The table lists the change in volume per atom, distance to the site's neighbours and maximum gap near the Fermi level of 9 point defects in crystals that contain oxygen, calculated with PBEsol in Quantum ESPRESSO 7.5.

```json
[
  {"crystal": "LaAlO3", "crystal structure": "Cmcm", "defect": "Mg-doped, cell of 30 atoms", "change in volume (%)": 0.361, "mean distance to neighbours (Å)": 1.9399, "max. gap near the Fermi level (eV)": 4.2},
  {"crystal": "In2CdO4", "crystal structure": "spinel", "defect": "F-doped, cell of 28 atoms", "change in volume (%)": 1.814, "mean distance to neighbours (Å)": 2.3618, "max. gap near the Fermi level (eV)": 0.7},
  {"crystal": "Ba3SrNb2O9", "crystal structure": "P-3m1", "defect": "N-doped, cell of 30 atoms", "change in volume (%)": 0.549, "mean distance to neighbours (Å)": 2.1788, "max. gap near the Fermi level (eV)": 1.7},
  {"crystal": "Li2Ti6O13", "crystal structure": "C2/m", "defect": "3.85% N", "change in volume (%)": 0.522, "mean distance to neighbours (Å)": 2.0850, "max. gap near the Fermi level (eV)": 2.2},
  {"crystal": "MgZn2O3", "crystal structure": "P-3m1", "defect": "Sb-doped, +3% biaxial strain in the (0001) plane, cell of 24 atoms", "change in volume (%)": 3.971, "mean distance to neighbours (Å)": 2.2726, "max. gap near the Fermi level (eV)": 0.3},
  {"crystal": "TiO2", "crystal structure": "P4_2/mnm", "defect": "25% Pd", "change in volume (%)": 1.179, "mean distance to neighbours (Å)": 1.9968, "max. gap near the Fermi level (eV)": 0.2},
  {"crystal": "ZrGeO4", "crystal structure": "I4_1/a", "defect": "10% Si", "change in volume (%)": -0.569, "mean distance to neighbours (Å)": 1.6713, "max. gap near the Fermi level (eV)": 3.9},
  {"crystal": "WO3", "crystal structure": "P4/ncc", "defect": "8.33% N", "change in volume (%)": 1.486, "mean distance to neighbours (Å)": 1.8071, "max. gap near the Fermi level (eV)": 0.4},
  {"crystal": "KScO2", "crystal structure": "R-3m", "defect": "25% Hf", "change in volume (%)": 0.829, "mean distance to neighbours (Å)": 2.1219, "max. gap near the Fermi level (eV)": 3.7}
]
```

Crystals with a larger maximum gap near the Fermi level tend to have a smaller change in volume per atom, though not without exception. The tendency does not hold for F-doped In2CdO4 and TiO2 with 25% Pd. Although F-doped In2CdO4 has a larger maximum gap near the Fermi level (0.7 eV, compared with 0.2 eV), its change in volume per atom is larger: 1.814 % against 1.179 %. The largest maximum gap near the Fermi level in the table belongs to Mg-doped LaAlO3, the smallest maximum gap near the Fermi level to TiO2 with 25% Pd.